The following table gives calculated values of Poisson's ratio, minimum optical phonon frequency, maximum zone-centre phonon frequency without LO shift and Debye temperature for 9 crystals of four elements. All calculations used MACE-MPA-0 and were run in MACE.

```
crystal            Poisson's ratio  min. optical phonon at Γ (cm⁻¹)  max. phonon at Γ, no LO shift (cm⁻¹)  elastic Debye temperature (K)
ZrTi5C2N2 (C2)                0.29                              161                                   592                            621
ScAl3Cu2O8 (R-3m)             0.31                              138                                   648                            608
TaCr2CN2 (Amm2)               0.28                              116                                   498                            592
Fe2SbAsS2 (Pc)                0.22                              109                                   408                            484
ZrNbGe2O6 (Amm2)              0.36                               73                                   648                            311
Ta2VMoC4 (C2/m)               0.27                               63                                   652                            623
LuGaIn2O6 (P-6m2)             0.34                               60                                   637                            395
Zn2CdTe2S (Cm)                0.31                               47                                   260                            212
MgCd2Co3O6 (P3m1)             0.40                               26                                   541                            309
```

As a rule, though not without exception, a crystal with a higher Debye temperature also has a higher minimum optical phonon frequency. Compare Ta2VMoC4 and TaCr2CN2: the Debye temperature is 623 K for Ta2VMoC4 and 592 K for TaCr2CN2, so Ta2VMoC4 has the higher Debye temperature. Its minimum optical phonon frequency, however, is lower: 63 cm⁻¹ against 116 cm⁻¹. With Debye temperature values of 621 K and 623 K, ZrTi5C2N2 and Ta2VMoC4 are almost equal in this respect. Their minimum optical phonon frequencies, 161 cm⁻¹ and 63 cm⁻¹, differ clearly. The highest minimum optical phonon frequency in the table belongs to ZrTi5C2N2, with 161 cm⁻¹. The lowest belongs to MgCd2Co3O6, with 26 cm⁻¹.